Calculated values of volume per atom and minimum direct gap for 11 crystals of space group R-3m are collected in the table. All calculations used rSCAN and were run in VASP.

```
crystal,volume per atom (Å³),minimum direct gap (eV)
RbBiTe2,39.31,1.54
Ba2AsCl,36.66,1.36
Si3Ge3N8,9.08,3.30
RbBiS2,28.80,2.06
TlSbTe2,34.28,0.29
Ba2PCl,35.39,1.42
KLaO2,18.46,4.24
Ba2SbCl,40.14,1.21
NaTaN2,11.85,2.20
Ba2NCl,27.65,1.24
ScAlN2,9.80,3.00
```

Crystals with a larger volume per atom tend to have a smaller minimum direct gap. RbBiTe2 is an exception: its volume per atom is larger than that of TlSbTe2 (39.31 Å³ against 34.28 Å³), yet its minimum direct gap is larger (1.54 eV against 0.29 eV). Among these crystals, the minimum direct gap is largest for KLaO2 (4.24 eV) and smallest for TlSbTe2 (0.29 eV). The minimum direct gap shows no steady trend down the group in Ba2NCl 1.24 eV, Ba2PCl 1.42 eV, Ba2AsCl 1.36 eV, Ba2SbCl 1.21 eV. Splitting the table into the 4 crystals that contain barium and the rest gives a mean minimum direct gap of 1.31 eV for the first group and 2.38 eV for the second.